The table lists 14 films with (11-20) faces together with their electron affinity and ionisation energy. All values were calculated with LDA in GPAW. All crystal structures had been optimized with PBEsol before the calculations.

| crystal | crystal structure | film | electron affinity (eV) | ionisation energy (eV) |
|---|---|---|---|---|
| BaSrPI(11-20) | R3m | 4.6 Å | 2.201 | 3.479 |
| Pb2SeS(11-20) | R-3m | 8.5 Å | 3.655 | 4.717 |
| InBSb2(11-20) | P3m1 | 8.1 Å | 4.365 | 4.500 |
| GaInSbP(11-20) | R3m | 6.4 Å | 4.869 | 5.099 |
| HgCdTe2(11-20) | P3m1 | 6.9 Å | 4.147 | 5.505 |
| GaIn2Sb3(11-20) | P3m1 | 6.8 Å | 4.569 | 4.695 |
| TlBiTeSe(11-20) | R3m | 6.5 Å | 4.428 | 4.645 |
| GeSn2Pb(11-20) | P3m1 | 4.5 Å | 4.411 | 4.503 |
| GeTe(11-20) | R3m | 12.5 Å | 4.145 | 4.777 |
| VInC2(11-20) | R3m | 8.5 Å | 4.283 | 4.417 |
| Cd2PI(11-20) | R3m | 6.5 Å | 4.069 | 5.571 |
| Zn2TeSe(11-20) | P3m1 | 10.3 Å | 3.968 | 5.567 |
| Al2GaAs2P(11-20) | P3m1 | 4.0 Å | 3.983 | 5.809 |
| CdHgSeS(11-20) | R3m | 6.4 Å | 4.737 | 5.776 |

The ionisation energy ranges from 3.479 eV for BaSrPI(11-20) to 5.809 eV for Al2GaAs2P(11-20). So Al2GaAs2P(11-20) has the highest value, and BaSrPI(11-20) has the lowest. Now we compare the ionisation energy with the electron affinity. In this table, no clear relation between them can be seen. The mean ionisation energy depends on the group. It is 5.617 eV for the 3 crystals that contain cadmium. It is 4.746 eV for those that do not.